## Computed change in volume per atom and substitution energy in point defects in crystals that contain magnesium

For 14 point defects in crystals that contain magnesium I calculated the change in volume per atom and substitution energy with r2SCAN, using the unnamed code, and the following table sets out the results.

| crystal | crystal structure | defect | change in volume (%) | substitution energy (eV) |
|---|---|---|---|---|
| MgRhF6 | R-3 | Bi-doped, cell of 32 atoms | 3.99 | −1.767 |
| MgNi3C | Pm-3m | N-doped, cell of 35 atoms | −0.07 | −0.434 |
| MgScGaSnN4 | Pm | S-doped, cell of 32 atoms | 4.38 | 0.054 |
| MgZn3Cd2O6 | Cm | Sn-doped, cell of 36 atoms | 0.11 | 0.158 |
| Mg3Zn5O8 | Cm | Ga-doped, cell of 32 atoms | 0.87 | 0.322 |
| MgGeP2 | I-42d | Te-doped, cell of 32 atoms | 2.47 | 1.135 |
| MgZn5Te3S3 | Pm | Ga-doped, cell of 24 atoms | 1.55 | 1.491 |
| Mg2InAgTe4 | I-42m | Si-doped, cell of 32 atoms | −0.96 | 2.170 |
| MgGeO3 | R-3 | Mn-doped, cell of 40 atoms | 0.99 | 2.352 |
| Ba2MgAs2 | Cmc2_1 | Rb-doped, cell of 30 atoms | 0.22 | 2.482 |
| MgInAg2F7 | Imma | Cd-doped, cell of 44 atoms | −0.83 | 2.534 |
| MgWO4 | P2/c | S-doped, cell of 24 atoms | 8.75 | 4.533 |
| Mg7ZnS8 | Cmmm | Bi-doped, cell of 48 atoms | 2.66 | 4.893 |
| MgO | rock salt | As-doped, cell of 54 atoms | 2.29 | 9.035 |

At one end of the range in change in volume per atom stands S-doped MgWO4 with 8.75 %, at the other Si-doped Mg2InAgTe4 with −0.96 %. Here change in volume per atom and substitution energy do not follow each other in any obvious way.

The defect energies refer to neutral defects, with atoms taken from or given to the pure elements.